## Films with (10-10) faces and their calculated mean nearest-neighbour distance, density of states near the Fermi level and surface energy

The following table holds calculated values. It gives the mean nearest-neighbour distance, density of states near the Fermi level and surface energy for 18 films with (10-10) faces. The calculations used PBE in VASP.

```
crystal           crystal structure    film  mean nearest-neighbour distance (Å)  DOS within 0.2 eV of the Fermi level (states/eV per atom)  surface energy (J/m²)
TaN(10-10)                    P-62m  16.6 Å                                2.093                                                        0.3                  2.662
Pd(10-10)                       hcp  14.4 Å                                2.728                                                        2.1                  1.332
VMoAs2(10-10)                 P-3m1   8.6 Å                                2.453                                                        1.0                  1.320
AuPdSn2(10-10)                P-3m1  14.7 Å                                2.760                                                        0.4                  0.672
Zr2NbN3(10-10)                P-3m1   5.6 Å                                2.089                                                        0.7                  2.250
ZnPtSn2(10-10)                P-3m1  15.2 Å                                2.676                                                        0.4                  0.630
MgAl(10-10)                    R-3m   5.3 Å                                2.834                                                        0.4                  0.712
PtSb2(10-10)                  P-3m1  13.8 Å                                2.667                                                        0.5                  0.592
ZrTaC2(10-10)                  R-3m   5.6 Å                                2.083                                                        0.6                  3.455
TiCuSn(10-10)                P6_3mc   7.7 Å                                2.681                                                        0.9                  1.322
Sc(10-10)                       hcp  17.2 Å                                3.176                                                        2.0                  1.199
ZrTaB2(10-10)                  R-3m   4.8 Å                                2.095                                                        0.7                  2.783
Hf2TiCN2(10-10)               P-3m1   5.5 Å                                2.033                                                        0.6                  2.730
V3CN2(10-10)                  P-3m1   7.6 Å                                1.913                                                        0.7                  2.093
TaNb3V2N6(10-10)              P-62m  13.0 Å                                2.105                                                        0.5                  2.706
Mg2Zn(10-10)                  P-62m  18.5 Å                                2.861                                                        0.3                  0.663
Ti(10-10)                       hcp   7.6 Å                                2.799                                                        1.8                  2.008
TiCuSb(10-10)              P6_3/mmc   7.8 Å                                2.666                                                        0.9                  0.723
```

Sc(10-10) has the largest mean nearest-neighbour distance in the table, at 3.176 Å. V3CN2(10-10) has the smallest, at 1.913 Å. Where the mean nearest-neighbour distance is larger, the surface energy is usually lower. Sc(10-10) and PtSb2(10-10) form an exception. Sc(10-10) has the larger mean nearest-neighbour distance of the two, with 3.176 Å against 2.667 Å. Its surface energy, however, is higher, with 1.199 J/m² against 0.592 J/m². The mean nearest-neighbour distance is almost equal for MgAl(10-10) (2.834 Å) and Ti(10-10) (2.799 Å). The surface energy is not. It is 0.712 J/m² for MgAl(10-10) and 2.008 J/m² for Ti(10-10).